**Calculated mean nearest-neighbour distance, elastic constant C12, shear modulus and minimum optical phonon frequency of crystals that contain tantalum**

The table gives the mean nearest-neighbour distance, elastic constant C12, shear modulus and minimum optical phonon frequency calculated for 11 crystals that contain tantalum. The calculations were performed with MACE at the MACE-MPA-0 level.

```
crystal,structure,mean nearest-neighbour distance (Å),C12 (GPa),shear modulus (GPa),min. optical phonon at Γ (cm⁻¹)
LuTaO4,I-4m2,2.0207,96.85,49,60
TiTa3O8,P4/mmm,2.1202,296.61,58,-200
TaVC2,P-3m1,2.1776,187.67,166,116
Ba3TaSn2O9,P4/mmm,2.2322,64.20,81,-38
ZrHf2TaN4,P3m1,2.2438,171.95,152,87
TiTaCo9Mo,P4mm,2.5339,167.05,113,96
TaNbSe8,P422,2.5869,32.61,32,82
Ta2Ni3,P4/nmm,2.5973,159.39,76,58
TaWGe4,P4/mmm,2.7414,130.35,106,90
Ta3Nb3Pb2,R32,2.7462,112.00,57,62
Hf3Ta2Al3,P6_3/mcm,2.7710,122.67,57,26
```

In most cases, the elastic constant C12 is higher where the shear modulus is higher. A deviation is observed for Ba3TaSn2O9 compared with Hf3Ta2Al3. Its shear modulus is higher (81 GPa against 57 GPa), but its elastic constant C12 (64.20 GPa) is lower than that of Hf3Ta2Al3 (122.67 GPa). Likewise, TiTaCo9Mo has a higher shear modulus than TiTa3O8 (113 GPa and 58 GPa, respectively), yet the elastic constant C12 of TiTaCo9Mo is lower (167.05 GPa compared with 296.61 GPa). Imaginary phonon frequencies are listed in the table as negative values. Their presence indicates that the structure is not stable in this form.